Lattice parameter a and density of states near the Fermi level of crystals of space group P-62m

For 12 crystals of space group P-62m, we calculated the lattice parameter a and density of states near the Fermi level with AM05, using VASP 6.6.1. The results are collected in the table below.

| crystal | a (Å) | DOS within 0.2 eV of the Fermi level (states/eV per atom) |
|---|---|---|
| TaN | 5.17 | 0.097 |
| Pd2Si | 6.47 | 0.199 |
| Al2Ir | 7.10 | 0.243 |
| Sc3Al3Ga2Pt | 6.64 | 0.267 |
| Sc3Al3Ga2Ni | 6.59 | 0.309 |
| Al2Pd | 7.21 | 0.334 |
| TaMoSi | 6.89 | 0.352 |
| Ni2Si | 6.38 | 0.359 |
| TaP | 6.14 | 0.399 |
| TaMo2N3 | 4.97 | 0.521 |
| ZrRuP | 6.40 | 0.629 |
| ZrRuAs | 6.55 | 0.642 |

The data give no clear sign that the density of states near the Fermi level depends on the lattice parameter a. Taking only the 4 crystals that contain tantalum, the mean lattice parameter a comes to 5.79 Å. Over all other entries it is 6.67 Å. The largest lattice parameter a in the table belongs to Al2Pd (7.21 Å), and the smallest to TaMo2N3 (4.97 Å).